Using LDA in VASP 6.6.1, volume per atom and bulk modulus were calculated for 18 crystals of space group P4/mmm that contain oxygen, and the table gives the results.

| crystal | volume per atom (Å³) | bulk modulus (GPa) |
|---|---|---|
| Sr6SnPbO2 | 25.7 | 54 |
| LiInO | 12.7 | 88 |
| SrNbTeO2 | 18.8 | 112 |
| SrNbSeO2 | 16.7 | 135 |
| BaNbSO2 | 16.3 | 147 |
| Ba2TaFeO6 | 12.7 | 148 |
| SrNbSO2 | 15.6 | 149 |
| Ba2ZrPbO6 | 14.8 | 154 |
| Ba2HfPbO6 | 14.6 | 160 |
| BaSn2PbO6 | 13.5 | 171 |
| MgZn2CdO4 | 10.3 | 182 |
| Ba2TaAlO6 | 12.5 | 185 |
| BaHf2PbO6 | 13.8 | 190 |
| TiSnPb2O6 | 12.5 | 190 |
| Ba2TiRuO6 | 12.3 | 202 |
| Ca2TaAlO6 | 11.3 | 202 |
| Sr2TiMnO6 | 11.0 | 204 |
| K2TaNbO6 | 12.4 | 212 |

Of the crystals in the table, K2TaNbO6 has the highest bulk modulus, 212 GPa, and Sr6SnPbO2 the lowest bulk modulus, 54 GPa. Crystals with a larger volume per atom mostly have a lower bulk modulus, though not without exceptions. Against the trend, the bulk modulus of SrNbSO2 (149 GPa) is higher than that of LiInO (88 GPa), even though the volume per atom of SrNbSO2 is larger, 15.6 Å³ against 12.7 Å³. In K2TaNbO6 versus MgZn2CdO4 the tendency breaks down too. Although K2TaNbO6 has the larger volume per atom, at 12.4 Å³ against 10.3 Å³, the bulk modulus of K2TaNbO6 (212 GPa) is higher than that of MgZn2CdO4 (182 GPa). A clear contrast appears between LiInO and TiSnPb2O6: nearly equal in volume per atom (12.7 Å³, 12.5 Å³), they differ in bulk modulus (88 GPa, 190 GPa).

Calculations of this kind do not show whether all of these crystals can be made, and some of them exist only on paper.